Density, volume per atom, formation energy and band gap of crystals of space group P1 that contain phosphorus

The following table holds calculated density, volume per atom, formation energy and band gap for 10 crystals of space group P1 that contain phosphorus. CP2K 2026.2 was used with PBE for all of them.

| crystal | density (g/cm³) | volume per atom (Å³) | formation energy (eV/atom) | band gap (eV) |
|---|---|---|---|---|
| Si2As3PO14 | 4.1 | 10.76 | -1.480 | 2.23 |
| In12BiSb2As3P6 | 5.1 | 30.14 | -0.179 | 0.00 |
| PtSn3P2 | 7.1 | 23.88 | -0.195 | 0.00 |
| Al12BiSb2As3P6 | 3.4 | 23.93 | -0.427 | 0.72 |
| TaNbP2 | 8.7 | 15.98 | -1.026 | 0.00 |
| In6Sb2As2PN | 5.5 | 28.57 | -0.070 | 0.00 |
| PtPb3P2 | 9.2 | 26.43 | -0.001 | 0.00 |
| Si2AsP3O14 | 3.7 | 10.09 | -1.903 | 3.26 |
| PtSi3P2 | 5.4 | 17.38 | -0.425 | 0.53 |
| Al2Ga4As3P3 | 4.0 | 22.39 | -0.453 | 1.12 |

- Crystals with a larger band gap mostly have a lower density.
- The tendency does not hold for Si2As3PO14 and Al12BiSb2As3P6. The band gap of Si2As3PO14 is 2.23 eV, that of Al12BiSb2As3P6 is 0.72 eV. The density of Si2As3PO14 is 4.1 g/cm³, that of Al12BiSb2As3P6 is 3.4 g/cm³, so it is higher for Si2As3PO14.
- Take the 3 crystals that contain silicon. Their band gaps average 2.01 eV. The remaining crystals average 0.26 eV.

Expect the band gaps from PBE to be smaller than measured ones, as is usual. Keep in mind that some of these crystals exist only on paper. The calculations do not show which of them can be made.